### Maximum gap near the Fermi level and substitution energy of chlorine-doped crystals

The table covers 10 chlorine-doped crystals. Its columns give the maximum gap near the Fermi level and substitution energy, as calculated with PBEsol in the unnamed code.

| crystal | crystal structure | defect | max. gap near the Fermi level (eV) | substitution energy (eV) |
|---|---|---|---|---|
| TlAg2I3 | Cmcm | Cl-doped, cell of 24 atoms | 2.068 | −0.18 |
| K2TaSbO6 | Fm-3m | Cl-doped, cell of 40 atoms | 1.790 | 4.67 |
| Zn2CdS3 | I-4m2 | Cl-doped, cell of 30 atoms | 1.455 | 1.19 |
| Mg2InCuS4 | I-42m | Cl-doped, cell of 32 atoms | 0.691 | 0.64 |
| BaScCuSe3 | Cmcm | Cl-doped, cell of 36 atoms | 0.681 | 0.19 |
| Cd3Se2S | Cm | Cl-doped, cell of 36 atoms | 0.589 | 0.50 |
| Zn2GaAgSe4 | I-42m | Cl-doped, cell of 32 atoms | 0.553 | 0.79 |
| HfCu2Se3 | C2/m | Cl-doped, cell of 24 atoms | 0.513 | 0.78 |
| PtS | P4_2/mmc | Cl-doped, −0.75% biaxial strain in the (001) plane, cell of 32 atoms | 0.335 | 1.67 |
| GeSb2Se4 | – | Cl-doped, sheet, cell of 28 atoms | 0.201 | −0.49 |

Of the crystals in the table, Cl-doped TlAg2I3 has the largest maximum gap near the Fermi level, at 2.068 eV. Cl-doped GeSb2Se4 has the smallest, at 0.201 eV. In this table, the maximum gap near the Fermi level and the substitution energy show no clear relation. Each defect is neutral. Its energy is given for atoms exchanged with the pure elements.